Crystals that contain gallium: volume per atom and band gap

The volume per atom and band gap listed here for 19 crystals that contain gallium are calculated values. We obtained them with WC in SIESTA 5.4.2. Unlike the other columns, the mean atomic mass does not come from the calculations but from the formula of each crystal.

```
crystal            volume per atom (Å³)  band gap (eV)  mean atomic mass (u)
GaInSb2 (Ima2)                     32.1            0.0                   107
Al2GaSb3 (P3m1)                    29.5            0.5                    81
YGa6 (Pm-3m)                       29.0            0.0                    72
GaInSbP (Pmm2)                     27.4            0.0                    84
MgGa2Se4 (I-4)                     25.3            1.8                    69
GaInSe2 (I4/mcm)                   25.3            0.0                    86
Al3GaTe3Se (Immm)                  23.8            0.0                    77
LiGa3In3Bi (P4mm)                  22.5            0.0                    96
Ga3AsP2 (P3m1)                     21.3            1.2                    58
NaGaSi (P4/nmm)                    20.9            0.0                    40
Lu2Ga3In3 (Pmm2)                   20.7            0.0                   113
ZnGaPS (R3m)                       19.9            1.8                    50
GaSi2 (CdI2 type)                  16.0            0.0                    42
LiGa (Fd-3m)                       14.9            0.0                    38
GaIn3N4 (R3m)                      14.8            0.0                    59
YGaN2 (P-4m2)                      14.7            0.4                    47
GaAg3O3 (R32)                      14.4            0.0                    63
KNaGa2O4 (P1)                      11.5            2.9                    33
GaAl3N4 (Pmm2)                     10.3            2.5                    26
```

Of the crystals listed, GaInSb2 has the largest volume per atom (32.1 Å³) and GaAl3N4 the smallest (10.3 Å³). As a rule, the mean atomic mass is higher where the volume per atom is larger. This is a tendency, not a strict law. YGa6 and Lu2Ga3In3 are an example where the tendency fails: the volume per atom of YGa6 is larger (29.0 Å³ against 20.7 Å³), and still its mean atomic mass, 72 u, is lower than the 113 u found for Lu2Ga3In3. The volume per atom is almost the same for NaGaSi (20.9 Å³) and Lu2Ga3In3 (20.7 Å³), yet the mean atomic mass differs clearly, 40 u against 113 u. The mean volume per atom is 29.7 Å³ among the 3 crystals that contain antimony and 19.1 Å³ among the others. These results do not establish that every crystal in the set can be made, and some of them exist only on paper.